## Point defects in crystals that contain sulfur compared by defect formation energy and gap between filled and empty levels

This table covers 8 point defects in crystals that contain sulfur. Their defect formation energy and gap between filled and empty levels were calculated in GPAW 26.7.0 at the r2SCAN level.

<table>
<tr><th>crystal</th><th>crystal structure</th><th>defect</th><th>defect formation energy (eV)</th><th>gap between filled and empty levels (eV)</th></tr>
<tr><td>Zn3SeS2</td><td>P3m1</td><td>Se vacancy (site 1 of 2), cell of 35 atoms</td><td>3.63</td><td>1.97</td></tr>
<tr><td>MgCd2S3</td><td>P3m1</td><td>S vacancy (next to 4 Cd), cell of 23 atoms</td><td>3.17</td><td>1.63</td></tr>
<tr><td>Cd5HgS6</td><td>P3m1</td><td>Hg-on-Cd antisite (site 3 of 5), cell of 36 atoms</td><td>1.14</td><td>1.00</td></tr>
<tr><td>GaInS3</td><td>R3c</td><td>Ga-on-In antisite, cell of 40 atoms</td><td>0.32</td><td>0.72</td></tr>
<tr><td>Cd2SnS3</td><td>P-3m1</td><td>Ar interstitial, cell of 25 atoms</td><td>3.70</td><td>0.45</td></tr>
<tr><td>ZrHf2Te2S4</td><td>–</td><td>Hf vacancy, sheet, cell of 35 atoms</td><td>6.67</td><td>0.14</td></tr>
<tr><td>AlInS3</td><td>R3c</td><td>Al vacancy, cell of 29 atoms</td><td>6.40</td><td>0.00</td></tr>
<tr><td>Y2CS</td><td>R-3m</td><td>Y vacancy, cell of 27 atoms</td><td>7.53</td><td>0.00</td></tr>
</table>

As the gap between filled and empty levels rises, the defect formation energy mostly drops, though not in every case. Despite a gap between filled and empty levels of 1.97 eV, larger than the 0.72 eV of the Ga-on-In antisite in GaInS3, the Se vacancy in Zn3SeS2 has a defect formation energy of 3.63 eV, which is higher than the 0.32 eV of the Ga-on-In antisite in GaInS3.